**Calculated densities of states near the Fermi level for crystals of space group Amm2**

Calculations with PBEsol in SIESTA gave densities of states near the Fermi level for 9 crystals of space group Amm2, as tabulated below. Before the calculations, each structure was relaxed with PBE. The mean atomic mass is not a calculated result. It follows from the formula. Some of these crystals exist only on paper. Calculations of this kind cannot show whether all of them can be made.

| crystal | mean atomic mass (u) | DOS within 0.2 eV of the Fermi level (states/eV per atom) |
|---|---|---|
| HfTiSi4 | 56.45 | 0.24 |
| Ti3CoPd2Ge3 | 70.36 | 0.77 |
| HfCoSi4 | 58.29 | 0.53 |
| TaCr2CN2 | 54.16 | 0.42 |
| Zr2HfAl3Ni3 | 68.66 | 0.49 |
| TaW2CN2 | 98.11 | 0.33 |
| TaNb2P3 | 76.61 | 0.22 |
| La2CdPb | 149.36 | 1.37 |
| TaMo2CN2 | 68.81 | 0.37 |

The data show no consistent pattern between mean atomic mass and density of states near the Fermi level.